This table holds calculated band gaps for 6 crystals that contain sulfur. The calculations used rVV10 and were run in VASP 6.6.1. I took the structures from an earlier relaxation with r2SCAN+D3(BJ). The mean atomic mass is fixed by the formula of each crystal, so it is not an output of the calculations.

```
crystal     structure  mean atomic mass (u)  band gap (eV)
VReTe3S          P3m1                108.67          0.000
TaS2        CdI2 type                 81.69          0.000
Sn4Se5S3           Cm                 80.49          0.676
WSnSeS3          P3m1                 79.62          0.000
WMo3Se4S4         R3m                 76.32          0.799
Nb2SeS3Br4         Cm                 68.06          1.147
```

Crystals with a higher mean atomic mass mostly have a smaller band gap. The tendency does not hold for Sn4Se5S3 and WSnSeS3. With 80.49 u against 79.62 u, Sn4Se5S3 has the higher mean atomic mass, but its band gap, 0.676 eV, is larger than that of WSnSeS3, 0.000 eV. The mean atomic mass hardly differs between Sn4Se5S3 (80.49 u) and WSnSeS3 (79.62 u), while the band gap does: 0.676 eV against 0.000 eV.